Computed band gaps of crystals that contain boron

What you see in the table are the band gaps of 8 crystals that contain boron, calculated with HSE03 using VASP 6.6.1. These calculations use structures that were relaxed with a different method, PBEsol. We didn't compute the mean atomic mass. It is set by the formula of each crystal.

| crystal | band gap (eV) | mean atomic mass (u) |
|---|---|---|
| BN (zinc blende) | 5.546 | 12.4 |
| AlBN2 (P-4m2) | 4.145 | 16.5 |
| B2PN (Cm) | 2.647 | 16.7 |
| BP (zinc blende) | 1.761 | 20.9 |
| ScBN2 (R3m) | 3.417 | 20.9 |
| Al6GaBN8 (F-43m) | 4.215 | 22.2 |
| BAs (zinc blende) | 1.671 | 42.9 |
| Sc3SnB (Pm-3m) | 0.000 | 52.9 |

If you scan the band gap column, the top value belongs to BN with 5.546 eV and the bottom value to Sc3SnB with 0.000 eV. The band gap and the mean atomic mass mostly pull in opposite directions here. Where the band gap is larger, the mean atomic mass is usually lower. Al6GaBN8 and B2PN go against the trend. Al6GaBN8 has the larger band gap of the two (4.215 eV versus 2.647 eV), but its mean atomic mass of 22.2 u is higher than the 16.7 u we get for B2PN.